We calculated band gaps for 17 crystals with the rock-salt structure. The method was HSE06+D3(BJ). The program was VASP 6.6.1. The results are listed below. The structures used here come from an earlier relaxation with PBEsol. The column of mean atomic mass comes from the chemical formula alone.

\begin{tabular}{lrr}
\hline
crystal & band gap (eV) & mean atomic mass (u) \\
\hline
BaSe & 2.722 & 108.15 \\
SrTe & 2.396 & 107.61 \\
GaSb & 0.000 & 95.74 \\
CsCl & 6.306 & 84.18 \\
AlSb & 0.000 & 74.37 \\
CdS & 1.251 & 72.23 \\
BeTe & 0.000 & 68.31 \\
RbCl & 6.383 & 60.46 \\
SrS & 3.390 & 59.84 \\
MgSe & 2.697 & 51.64 \\
CaS & 3.336 & 36.07 \\
NaCl & 6.562 & 29.22 \\
CaO & 5.316 & 28.04 \\
LiCl & 7.998 & 21.20 \\
NaF & 8.499 & 20.99 \\
AlN & 5.995 & 20.49 \\
LiF & 11.564 & 12.97 \\
\hline
\end{tabular}

BaSe and MgSe share almost the same band gap: 2.722 eV against 2.697 eV. Their mean atomic mass differs clearly: 108.15 u against 51.64 u. Crystals with a larger band gap mostly have a lower mean atomic mass.

CsCl and MgSe are one exception to this. The band gap of CsCl is larger (6.306 eV against 2.697 eV). Its mean atomic mass is higher (84.18 u against 51.64 u). For the 4 crystals that contain chlorine, the band gap averages 6.812 eV. For all others it averages 3.628 eV.